**Volume per atom, minimum optical phonon frequency and maximum zone-centre phonon frequency without LO shift of crystals with the Heusler structure that contain germanium**

Listed below are 17 crystals with the Heusler structure that contain germanium with their volume per atom, minimum optical phonon frequency and maximum zone-centre phonon frequency without LO shift, as obtained from PBEsol calculations in VASP.

```
crystal  volume per atom (Å³)  min. optical phonon at Γ (cm⁻¹)  max. phonon at Γ, no LO shift (cm⁻¹)
TaRuGe2                15.007                               32                                189.60
InAg2Ge                18.950                               70                                115.50
BePt2Ge                13.455                               91                                253.64
Ac2ZnGe                28.166                               94                                124.92
Li2CdGe                15.946                               94                                333.02
LiAg2Ge                15.631                               96                                327.19
MgCu2Ge                13.984                               99                                270.22
MnPd2Ge                14.332                              104                                207.43
Cu2AgGe                13.951                              127                                174.73
Ni2HgGe                13.821                              128                                176.38
CuPd2Ge                13.672                              132                                196.12
MgNi2Ge                12.415                              138                                331.31
MgIr2Ge                14.056                              142                                348.12
ZnNi2Ge                11.744                              149                                220.28
InCo2Ge                13.302                              158                                215.33
Co2NiGe                10.916                              174                                269.77
LiCo2Ge                10.553                              233                                511.00
```

- Of all entries, Ac2ZnGe has the largest volume per atom, at 28.166 Å³, and LiCo2Ge the smallest, at 10.553 Å³.
- In general, a higher minimum optical phonon frequency goes with a smaller volume per atom in this table, although the relation does not hold for every pair.
- One deviation is found for MnPd2Ge and BePt2Ge. The minimum optical phonon frequency is 104 cm⁻¹ for MnPd2Ge and 91 cm⁻¹ for BePt2Ge, while the volume per atom is 14.332 Å³ and 13.455 Å³, so the volume per atom of MnPd2Ge is larger despite its higher minimum optical phonon frequency.
- A mean volume per atom of 11.590 Å³ is obtained for the 3 crystals that contain cobalt, compared with 15.366 Å³ for the others.